## Calculated gap between filled and empty levels and maximum atomic spin moment for point defects in crystals that contain oxygen

Below are the gap between filled and empty levels and maximum atomic spin moment for 7 point defects in crystals that contain oxygen. All values come from PBE calculations that I ran in ABINIT.

| crystal | crystal structure | defect | gap between filled and empty levels (eV) | max. spin moment of an atom (μB) |
|---|---|---|---|---|
| LiAlO2 | P4_12_12 | 6.25% N | 1.0 | 0.38 |
| Al2O3 | R-3c | Si-doped, cell of 40 atoms | 0.3 | 0.33 |
| HfO2 | P4_2/nmc | 25% N, +1% biaxial strain in the (001) plane | 0.2 | 0.36 |
| LiTaO3 | R-3 | 25% W | 0.1 | 0.62 |
| GaInO3 | R32 | In vacancy, cell of 39 atoms | 0.1 | 0.50 |
| TiSiO4 | C2 | 25% N, +0.5% biaxial strain in the (110) plane | 0.0 | 0.38 |
| Li2AlGaO4 | C222_1 | Sn-doped, cell of 32 atoms | 0.0 | 0.13 |

Comparing maximum atomic spin moment with gap between filled and empty levels across these crystals gives no recognisable trend. Averaged over the 3 crystals that contain aluminium, the gap between filled and empty levels is 0.4 eV, against 0.1 eV for the rest.